Formation energy, Fermi velocity and volume per atom of crystals of space group P3m1 from calculation

Covered here: 15 crystals of space group P3m1, each with its formation energy, Fermi velocity and volume per atom as calculated by LDA in GPAW 26.7.0.

```
crystal   formation energy (eV/atom)  mean Fermi velocity (×10⁵ m/s)  volume per atom (Å³)
ZnCuO2                         -1.12                             2.3                  11.0
HfTaC                          -0.63                             3.1                  14.3
VMoSiC                         -0.24                             2.5                  11.5
WMoB                           -0.18                             5.8                  12.4
InAu2Sn                        -0.05                            10.2                  22.5
WMoGeC                         -0.02                             4.6                  12.5
InCuAu2                         0.04                             9.8                  16.6
InAuSb2                         0.09                             6.7                  30.0
CoCuAuSn                        0.15                             3.5                  16.1
CoCuPdSn                        0.16                             1.7                  15.3
SiSnAs2                         0.17                             5.7                  24.8
CdSiSb2                         0.21                             4.3                  29.1
SiPbAs2                         0.26                             6.3                  26.0
AlBBiAs                         0.29                             8.8                  19.7
InBSb2                          0.44                             5.1                  24.4
```

- At 0.44 eV/atom, the formation energy of InBSb2 is the highest listed. ZnCuO2 sits at the other end with -1.12 eV/atom.
- Formation energy and volume per atom tend to rise together here: where the formation energy is higher, the volume per atom is usually larger too.
- Consider AlBBiAs and InAuSb2. Although the formation energy of AlBBiAs is higher (0.29 eV/atom against 0.09 eV/atom), its volume per atom is smaller: 19.7 Å³ against 30.0 Å³.